Computed mean nearest-neighbour distance and surface energy of films with (100) faces

The mean nearest-neighbour distance and surface energy shown here for 11 films with (100) faces come from MACE-MPA-0 calculations run in MACE.

```
crystal         crystal structure    film  mean nearest-neighbour distance (Å)  surface energy (J/m²)
SnSb(100)                   I-4m2   8.9 Å                                 3.00                    0.3
AlGaInAs3(100)               Imm2   6.2 Å                                 2.50                    0.5
Mg2Hg(100)                   Pnma  12.2 Å                                 2.93                    0.6
TiO2(100)                    C2/m  11.8 Å                                 1.86                    0.7
HfSnO4(100)                  Cmmm  13.4 Å                                 2.05                    0.9
CoPtGe2(100)               Pmn2_1   3.6 Å                                 2.44                    1.0
HfO2(100)                P4_2/mnm   9.7 Å                                 2.02                    1.1
TiPdSi2(100)               Pmn2_1   7.8 Å                                 2.51                    1.3
TiGe2(100)                   Fddd   6.3 Å                                 2.58                    1.5
Ta4NiRu(100)                 I422   6.3 Å                                 2.55                    2.5
WMo5(100)                    P2/m   5.4 Å                                 2.54                    3.2
```

The highest surface energy in the table belongs to WMo5(100) (3.2 J/m²), the lowest to SnSb(100) (0.3 J/m²). For this set of crystals, surface energy and mean nearest-neighbour distance vary without any clear connection.